**Calculated lattice parameter a and density of crystals with the spinel structure**

Calculations with SevenNet-0 in SevenNet were carried out for 8 crystals with the spinel structure. The table gives the resulting lattice parameter a and density. Mean atomic masses are included for reference. They follow from the formula and are not outputs of the calculations.

\begin{tabular}{lrrr}
\hline
crystal & mean atomic mass (u) & a (Å) & density (g/cm³) \\
\hline
MgNi2O4 & 29.38 & 8.33 & 4.72 \\
MnCr2O4 & 31.85 & 8.60 & 4.66 \\
CdAl2O4 & 32.91 & 8.47 & 5.03 \\
LiMn2S4 & 35.01 & 9.85 & 3.41 \\
Al2CdS4 & 42.09 & 10.38 & 3.50 \\
Ni2CuS4 & 44.17 & 9.54 & 4.73 \\
LiMn2Se4 & 61.81 & 10.64 & 4.77 \\
LiMn2Te4 & 89.60 & 11.56 & 5.39 \\
\hline
\end{tabular}

- The largest lattice parameter a in the table belongs to LiMn2Te4 (11.56 Å), the smallest to MgNi2O4 (8.33 Å).
- There is a general tendency for the mean atomic mass to be higher in crystals with a larger lattice parameter a.
- The tendency does not hold for MnCr2O4 and CdAl2O4: with 8.60 Å the lattice parameter a of MnCr2O4 is larger than the 8.47 Å of CdAl2O4, while the mean atomic mass of MnCr2O4, 31.85 u, is lower than that of CdAl2O4, 32.91 u.